### Calculated maximum atomic spin moment, density and mean nearest-neighbour distance for crystals that contain molybdenum

For 9 crystals that contain molybdenum I have put together the maximum atomic spin moment, density and mean nearest-neighbour distance below. None of these numbers are measured. They come from PBE calculations run in VASP.

```
crystal	max. spin moment of an atom (μB)	density (g/cm³)	mean nearest-neighbour distance (Å)
Co4WMo3 (P-6m2)	0.5	11.0	2.619
MnNi2Mo (P4/mmm)	3.2	8.8	2.574
Sr2TiMoS6 (I4/m)	0.7	4.0	2.531
NbCo6Mo (P4/mmm)	0.3	9.6	2.527
FeMo6Se8 (R-3)	3.1	6.9	2.524
HfV2MoSe8 (Cmmm)	1.3	6.2	2.494
TaNbVMoS8 (Pmmm)	0.9	4.8	2.391
NbV2MoS8 (Pmmm)	0.5	4.1	2.352
CrMoS6 (Fm-3m)	1.4	2.9	2.269
```

As a rough guide, the crystals whose mean nearest-neighbour distance is larger are mostly also the ones whose density is higher. Compare Sr2TiMoS6 with HfV2MoSe8: the mean nearest-neighbour distance is 2.531 Å for Sr2TiMoS6 and 2.494 Å for HfV2MoSe8, so Sr2TiMoS6 has the larger mean nearest-neighbour distance. Even so, its density of 4.0 g/cm³ is lower than the 6.2 g/cm³ of HfV2MoSe8. Of the crystals in the table, Co4WMo3 has the highest density (11.0 g/cm³) and CrMoS6 the lowest density (2.9 g/cm³). Averaged over the 4 crystals that contain sulfur, the density is 3.9 g/cm³. For the remaining crystals the mean is 8.5 g/cm³. The mean nearest-neighbour distance is almost identical for Sr2TiMoS6 and NbCo6Mo, at 2.531 Å and 2.527 Å. Their density is not: 4.0 g/cm³ for Sr2TiMoS6 and 9.6 g/cm³ for NbCo6Mo.